## Formation energy and minimum direct gap of crystals of space group I-4m2

The table below lists the formation energy and minimum direct gap of 18 crystals of space group I-4m2, as calculated with LDA in GPAW.

| crystal | formation energy (eV/atom) | minimum direct gap (eV) |
|---|---|---|
| TiGeO4 | −2.66 | 2.68 |
| Zn2BeSe3 | −0.70 | 1.99 |
| Al2BP3 | −0.33 | 0.85 |
| Al2GaP3 | −0.53 | 1.70 |
| LuNbSi2O8 | −3.25 | 3.06 |
| Al2InAs2P | −0.41 | 1.22 |
| ZnCd2Te2S | −0.46 | 0.58 |
| YTaO4 | −3.55 | 3.05 |
| ZnCd2Se3 | −0.57 | 0.58 |
| ZrHfO4 | −3.82 | 4.30 |
| Al2InSbP2 | −0.29 | 0.93 |
| LuTaSiGeO8 | −2.99 | 3.65 |
| Al2InP2N | −0.55 | 0.34 |
| Ga3As2P | −0.33 | 0.85 |
| AlIn2AsP2 | −0.33 | 0.91 |
| HfSiO4 | −3.26 | 3.99 |
| YTaSiGeO8 | −3.01 | 3.77 |
| Al3Sb2As | −0.24 | 0.89 |

With −0.24 eV/atom, Al3Sb2As shows the highest formation energy of the set, while ZrHfO4, with −3.82 eV/atom, shows the lowest. Taken as a whole, the data suggest that a higher formation energy is usually accompanied by a smaller minimum direct gap. An exception is Al2InSbP2 compared with Al2InP2N: its formation energy is higher, −0.29 eV/atom against −0.55 eV/atom, yet its minimum direct gap, 0.93 eV, is larger than the 0.34 eV of Al2InP2N. Another case of this kind concerns AlIn2AsP2 and ZnCd2Se3. The formation energy of AlIn2AsP2 is higher, at −0.33 eV/atom as opposed to −0.57 eV/atom, while its minimum direct gap is larger, with 0.91 eV for AlIn2AsP2 and 0.58 eV for ZnCd2Se3.

Such calculations leave open whether all of these crystals are accessible in practice. Some of them exist only as theoretical structures.